### Computed surface energy, work function and mean nearest-neighbour distance across films with (100) faces

The table below lists the surface energy, work function and mean nearest-neighbour distance of 19 films with (100) faces, calculated with PBEsol in VASP.

```
crystal         crystal structure    film  surface energy (J/m²)  work function (eV)  mean nearest-neighbour distance (Å)
RuB2(100)                    Pmmn   5.7 Å                    2.9               5.151                                1.852
Ti3CN2(100)                  C2/m  13.5 Å                    3.5               3.674                                2.057
CoReB(100)                   Pnma   5.6 Å                    3.8               5.331                                2.092
Si9C(100)                    Imm2   7.3 Å                    1.4               4.884                                2.138
CoSbS(100)                 Pmn2_1   9.1 Å                    1.3               4.826                                2.232
Ni2SiGe(100)               Pmn2_1   8.4 Å                    1.9               4.801                                2.275
TiSiGe(100)                  Fdd2   4.9 Å                    1.4               4.759                                2.353
TiNbS4(100)                  Cmmm  12.5 Å                    0.5               5.350                                2.356
CoPd(100)                    Pmmn   5.3 Å                    2.1               4.658                                2.414
Al2NiCu(100)                 Imm2   8.2 Å                    1.6               4.273                                2.417
Al4CuRh(100)                 I422   6.0 Å                    1.8               4.351                                2.462
Al4Ag3(100)                  C2/m   5.7 Å                    1.1               4.224                                2.693
ZrGeTe(100)                P4/nmm   3.9 Å                    0.9               4.474                                2.701
Ca2MgZnPd(100)               Imm2   8.7 Å                    0.9               3.278                                2.706
Ag2Pd(100)                   C2/m   4.2 Å                    1.6               4.602                                2.711
YTiGe(100)                 P4/nmm  10.0 Å                    1.7               3.637                                2.747
InAu2Sn(100)               Pmn2_1   6.1 Å                    0.8               4.354                                2.752
InBi(100)                  P4/nmm  14.7 Å                    0.5               4.138                                3.077
La2Sb(100)                 I4/mmm   6.9 Å                    0.9               2.845                                3.252
```

Of all entries, La2Sb(100) has the largest mean nearest-neighbour distance at 3.252 Å, while RuB2(100) has the smallest at 1.852 Å. Mean nearest-neighbour distance and work function tend to move in opposite directions here, with some exceptions. Against the tendency, CoPd(100) shows a larger mean nearest-neighbour distance than Ti3CN2(100) (2.414 Å vs. 2.057 Å), while its work function is larger (4.658 eV vs. 3.674 eV). Another departure from the trend involves Ag2Pd(100) and Al2NiCu(100). Although the mean nearest-neighbour distance of Ag2Pd(100) is larger (2.711 Å versus 2.417 Å), its work function of 4.602 eV is larger than the value of 4.273 eV for Al2NiCu(100). Similar mean nearest-neighbour distance does not guarantee similar work function: Ca2MgZnPd(100) (2.706 Å, 3.278 eV) and Ag2Pd(100) (2.711 Å, 4.602 eV) are a case in point.